**Computed values of formation energy and elastic constant C13 for crystals of space group I4mm**

For 7 crystals of space group I4mm, the formation energy and elastic constant C13 were calculated with PET-OMat-S, using UPET. The results are given in the table below.

| crystal | formation energy (eV/atom) | C13 (GPa) |
|---|---|---|
| Co3NiRu | 0.19 | 173 |
| CoIrRu | 0.07 | 172 |
| Co3Ni2Cu2 | 0.03 | 139 |
| BaAl3Cu | −0.22 | 43 |
| Ti2VSi5Ge | −0.33 | 88 |
| TiCoRuSi6 | −0.34 | 116 |
| AlRhRu | −0.40 | 195 |

The formation energy is highest for Co3NiRu, at 0.19 eV/atom, and lowest for AlRhRu, at −0.40 eV/atom. Within this table, the formation energy and the elastic constant C13 appear to be unrelated.